Calculated Young's modulus, elastic constant C13 and Poisson's ratio of crystals of two elements

This table covers 9 crystals of two elements. For each one it gives the Young's modulus, elastic constant C13 and Poisson's ratio. We calculated these with PET-MAD-S 1.6, using UPET 0.3.1.

```
crystal  structure  Young's modulus (GPa)  C13 (GPa)  Poisson's ratio
PtBi2       I4/mmm                     15       26.1             0.44
Sc3Ru2      P6_3/m                     80       78.5             0.37
ZrAg        P4/nmm                    112       76.9             0.31
AlP      NiAs type                    113       52.6             0.31
NbPb2       P6_222                    122       66.1             0.28
V3Pd2       I4/mmm                    146      140.3             0.35
Nb2C     CdI2 type                    160      136.6             0.37
V4N5          I4/m                    403      175.2             0.25
VB2         P6/mmm                    541       55.7             0.13
```

In most cases, a higher Poisson's ratio goes with a lower Young's modulus. There may be exceptions. Nb2C does not fit the trend when compared with ZrAg. It has the higher Poisson's ratio of the two (0.37 and 0.31). However, its Young's modulus is higher (160 GPa and 112 GPa).

3 crystals in the table contain vanadium. Their mean Poisson's ratio is 0.24. The other crystals have a mean Poisson's ratio of 0.35. In the table, the Poisson's ratio ranges from 0.13 for VB2 to 0.44 for PtBi2. So PtBi2 has the highest Poisson's ratio and VB2 the lowest Poisson's ratio.